Here we look at 9 crystals that contain indium. Their transverse speed of sound, bulk modulus, longitudinal speed of sound and volume per atom were calculated with PET-OMAD-S, using UPET, and are collected in the table.

| crystal | structure | transverse speed of sound (km/s) | bulk modulus (GPa) | longitudinal speed of sound (km/s) | volume per atom (Å³) |
|---|---|---|---|---|---|
| InNiBi | half-Heusler | 1.75 | 81.50 | 3.503 | 21.3 |
| GaIn3Sb4 | P-43m | 1.94 | 42.31 | 3.532 | 33.0 |
| CuInS2 | P-4m2 | 2.20 | 73.00 | 4.641 | 20.8 |
| InBSbP | R3m | 2.81 | 73.99 | 4.927 | 21.4 |
| Al2In2SbP3 | Amm2 | 2.67 | 64.19 | 4.987 | 24.8 |
| Li3In2CoO6 | C2/m | 3.02 | 107.33 | 5.588 | 10.0 |
| Ba2VInO6 | P4/mmm | 3.44 | 139.09 | 6.074 | 13.5 |
| Al3InP4 | I-42m | 3.51 | 78.20 | 6.466 | 21.6 |
| Sc2Al3In3N8 | Cmm2 | 3.45 | 155.57 | 6.878 | 13.1 |

Here the bulk modulus and the volume per atom tend to move in opposite directions. A case that runs against it is Al3InP4, whose bulk modulus of 78.20 GPa exceeds the 73.00 GPa of CuInS2, while its volume per atom of 21.6 Å³ is larger than the value for CuInS2, 20.8 Å³. The largest volume per atom in the table is that of GaIn3Sb4, at 33.0 Å³. At the other end stands Li3In2CoO6, with 10.0 Å³.